Here are 16 crystals that contain antimony with their formation energy, density and volume per atom. The values come from PBEsol calculations run in VASP 6.6.1. The mean atomic mass is simply taken from each formula and isn't part of the calculated results.

| crystal | structure | formation energy (eV/atom) | density (g/cm³) | volume per atom (Å³) | mean atomic mass (u) |
|---|---|---|---|---|---|
| AlGaInSb3 | P3m1 | -0.0691 | 5.178 | 30.827 | 96 |
| La2BiSb3 | Aem2 | -0.8438 | 7.866 | 29.979 | 142 |
| Ga2In3Sb3As2 | Cm | -0.1130 | 5.637 | 29.429 | 100 |
| ZnSiSb2 | I-42d | 0.0588 | 5.150 | 27.162 | 84 |
| AlGa3Sb2As2 | Pmm2 | -0.1941 | 5.084 | 25.703 | 79 |
| Ba2Cu2SbP | P-6m2 | -0.6789 | 5.990 | 25.618 | 92 |
| SrSbH | R3m | -0.5573 | 4.612 | 25.251 | 70 |
| LaPdSb2 | P4/nmm | -0.9137 | 8.171 | 24.835 | 122 |
| Sr3Zn6Sb3As2P | P31m | -0.5363 | 5.584 | 23.816 | 80 |
| In3Ag3BiSb | Pmm2 | 0.0752 | 8.827 | 23.487 | 125 |
| GaSb | rock salt | 0.0274 | 6.870 | 23.140 | 96 |
| AlGa6Sb4N3 | R3m | 0.1428 | 5.631 | 20.525 | 70 |
| Mo6SbSe8 | R-3 | -0.4752 | 7.342 | 20.042 | 89 |
| GaAu4Sb | R3 | 0.0011 | 14.245 | 19.027 | 163 |
| Ni3Sn2Sb | P6/mmm | -0.2396 | 8.780 | 16.872 | 89 |
| ScFeBiSbO6 | R3 | -1.8458 | 6.711 | 13.053 | 53 |

- On the whole, mean atomic mass goes up with density: where the density is higher, the mean atomic mass tends to be higher too.
- ScFeBiSbO6 and AlGaInSb3 go against this. ScFeBiSbO6 has the higher density of the two (6.711 g/cm³ against 5.178 g/cm³), yet its mean atomic mass is lower: 53 u against 96 u.
- Although AlGaInSb3 has heavier atoms, it is less dense than ScFeBiSbO6, because each atom takes up more room (30.827 Å³ versus 13.053 Å³). Density is the mean atomic mass divided by the volume per atom, so this accounts for the difference.
- A further exception: Ni3Sn2Sb has a higher density than Ga2In3Sb3As2 (8.780 g/cm³ and 5.637 g/cm³), and still its mean atomic mass of 89 u is lower than the 100 u of Ga2In3Sb3As2.
- Density is mean atomic mass over volume per atom. For Ga2In3Sb3As2 the atoms are heavier than for Ni3Sn2Sb, but the volume per atom is larger too, 29.429 Å³ against 16.872 Å³, and by enough to make Ga2In3Sb3As2 the less dense of the two.
- For the 3 crystals that contain aluminium, the density averages 5.298 g/cm³. The others average 7.368 g/cm³.
- The density runs from 4.612 g/cm³ for SrSbH up to 14.245 g/cm³ for GaAu4Sb.